Listed below are 6 point defects in crystals that contain silicon together with their distance to the site's neighbours, maximum gap near the Fermi level and change in volume per atom, each obtained from a GFN1-xTB calculation in tblite.

| crystal | crystal structure | defect | mean distance to neighbours (Å) | max. gap near the Fermi level (eV) | change in volume (%) |
|---|---|---|---|---|---|
| SiGe | zinc blende | O-doped, cell of 32 atoms | 2.4817 | 0.383 | -3.285 |
| Si2Ge | Cm | 3.12% P | 2.4041 | 0.290 | -0.743 |
| SiC | Imm2 | 12.5% N, −3% biaxial strain in the (110) plane | 1.8927 | 1.086 | 0.066 |
| Si5SnC6 | Pm | Al-doped, cell of 24 atoms | 2.0773 | 1.590 | 1.292 |
| Si3N4 | I-43d | O-doped, cell of 28 atoms | 1.8779 | 3.892 | 1.365 |
| SiC2 | P3m1 | 6.25% Ga | 1.9507 | 0.515 | 8.030 |

In terms of distance to the site's neighbours, O-doped SiGe (2.4817 Å) and O-doped Si3N4 (1.8779 Å) mark the two ends of the range. The maximum gap near the Fermi level and the distance to the site's neighbours broadly move in opposite directions: entries whose maximum gap near the Fermi level is larger mostly have a distance to the site's neighbours that is smaller. One departure from the trend involves O-doped SiGe and Si2Ge with 3.12% P. The maximum gap near the Fermi level is 0.383 eV for O-doped SiGe and 0.290 eV for Si2Ge with 3.12% P, whereas the distance to the site's neighbours is 2.4817 Å and 2.4041 Å respectively, so the distance to the site's neighbours of O-doped SiGe is larger despite its larger maximum gap near the Fermi level.